Crystals with the half-Heusler structure and their calculated minimum direct gap and volume per atom

The table below lists the minimum direct gap and volume per atom of 8 crystals with the half-Heusler structure, as calculated with revTPSS in VASP 6.6.1. The mean atomic mass is not a calculated result. It follows directly from the chemical formula.

```json
[
  {"crystal": "TiCoSb", "minimum direct gap (eV)": 1.8, "volume per atom (Å³)": 16.43, "mean atomic mass (u)": 76.19},
  {"crystal": "TiPtSi", "minimum direct gap (eV)": 1.8, "volume per atom (Å³)": 16.66, "mean atomic mass (u)": 90.34},
  {"crystal": "ZrCoSb", "minimum direct gap (eV)": 1.8, "volume per atom (Å³)": 18.26, "mean atomic mass (u)": 90.64},
  {"crystal": "HfPtSi", "minimum direct gap (eV)": 2.1, "volume per atom (Å³)": 18.35, "mean atomic mass (u)": 133.89},
  {"crystal": "ZrPtSi", "minimum direct gap (eV)": 1.8, "volume per atom (Å³)": 18.73, "mean atomic mass (u)": 104.80},
  {"crystal": "YNiSb", "minimum direct gap (eV)": 1.2, "volume per atom (Å³)": 20.68, "mean atomic mass (u)": 89.79},
  {"crystal": "YPdSb", "minimum direct gap (eV)": 1.1, "volume per atom (Å³)": 23.23, "mean atomic mass (u)": 105.70},
  {"crystal": "YPtSb", "minimum direct gap (eV)": 0.5, "volume per atom (Å³)": 23.38, "mean atomic mass (u)": 135.25}
]
```

Of the crystals in the table, YPtSb has the largest volume per atom, at 23.38 Å³, and TiCoSb the smallest volume per atom, at 16.43 Å³. In general, a larger volume per atom goes along with a smaller minimum direct gap in these crystals, with some exceptions.

A counterexample appears with HfPtSi and TiCoSb: with 18.35 Å³ against 16.43 Å³, HfPtSi has the larger volume per atom, and still its minimum direct gap is larger, at 2.1 eV compared with 1.8 eV. The series TiPtSi 16.66 Å³, ZrPtSi 18.73 Å³, HfPtSi 18.35 Å³ differs in a single element that descends one group, but along it the volume per atom does not move consistently in either direction. The 3 crystals that contain yttrium have a mean volume per atom of 22.43 Å³, while the remaining crystals average 17.69 Å³.